For 8 point defects in crystals that contain tin, defect formation energy, maximum gap near the Fermi level and outward shift of the neighbours as calculated with r2SCAN using GPAW 26.7.0.

```
crystal	crystal structure	defect	defect formation energy (eV)	max. gap near the Fermi level (eV)	mean outward shift of neighbours (Å)
Sn3TeSeS	P3m1	Sn vacancy (next to 3 S and 3 Se), cell of 23 atoms	0.4	0.369	0.192
Sn4PbTe5	I4/mmm	Sn vacancy (site 2 of 2), cell of 29 atoms	1.0	0.451	-0.002
Si3Ge4Sn	P-43m	Sn-on-Si antisite, cell of 32 atoms	0.1	0.516	0.170
ZrTiPt2Sn2	R3m	Pt-on-Zr antisite, cell of 24 atoms	4.3	0.543	0.017
Si7Sn	P-43m	Si-on-Sn antisite, cell of 32 atoms	0.0	0.570	-0.163
ZrSnS4	Pc	S-on-Sn antisite, cell of 24 atoms	2.6	0.857	0.015
Si5SnC6	P31m	C-on-Si antisite (site 2 of 2), cell of 36 atoms	3.6	2.567	-0.207
Si2GeSnO8	Immm	O vacancy (next to 1 Ge, 1 Si and 1 Sn), cell of 35 atoms	4.5	2.721	-0.100
```

The largest outward shift of the neighbours belongs to the Sn vacancy in Sn3TeSeS at 0.192 Å, the smallest outward shift of the neighbours to the C-on-Si antisite in Si5SnC6 at -0.207 Å. Mostly, a crystal with a larger outward shift of the neighbours has a smaller maximum gap near the Fermi level.

Against the trend, the Pt-on-Zr antisite in ZrTiPt2Sn2 has a larger outward shift of the neighbours than the Sn vacancy in Sn4PbTe5, 0.017 Å against -0.002 Å, while its maximum gap near the Fermi level of 0.543 eV is larger than the 0.451 eV of the Sn vacancy in Sn4PbTe5. For the 4 crystals that contain silicon, the mean outward shift of the neighbours is -0.075 Å, compared with 0.056 Å for the rest.

Defect energies are for neutral defects, with atoms exchanged with the pure elements.